In the following table, 10 crystals of space group P3m1 that contain nitrogen are compared by their formation energy and mean nearest-neighbour distance, as calculated with PBEsol in Quantum ESPRESSO 7.5.

| crystal | formation energy (eV/atom) | mean nearest-neighbour distance (Å) |
|---|---|---|
| ScBN2 | −0.831 | 1.6863 |
| Al3GaB2N6 | −0.995 | 1.7275 |
| Al3PN2 | −0.917 | 1.9897 |
| Al5InP2N4 | −0.795 | 1.9980 |
| AlGa3In4N8 | −0.353 | 2.0089 |
| Al2Ga4P3N3 | −0.389 | 2.0638 |
| Y2ScAlIn4N8 | −0.751 | 2.1067 |
| CrW7N8 | −0.442 | 2.1182 |
| Ta2VCN2 | −0.975 | 2.1556 |
| HfTi2W3N6 | −1.037 | 2.1601 |

The formation energy and the mean nearest-neighbour distance of these crystals show no evident connection. Of the crystals listed, AlGa3In4N8 has the highest formation energy, at −0.353 eV/atom, and HfTi2W3N6 has the lowest, at −1.037 eV/atom. Averaged over the 3 crystals that contain gallium, the formation energy is −0.579 eV/atom. The remaining crystals give a mean of −0.821 eV/atom. Whether every one of these crystals can actually be made is not settled by such calculations. Some are known only on paper.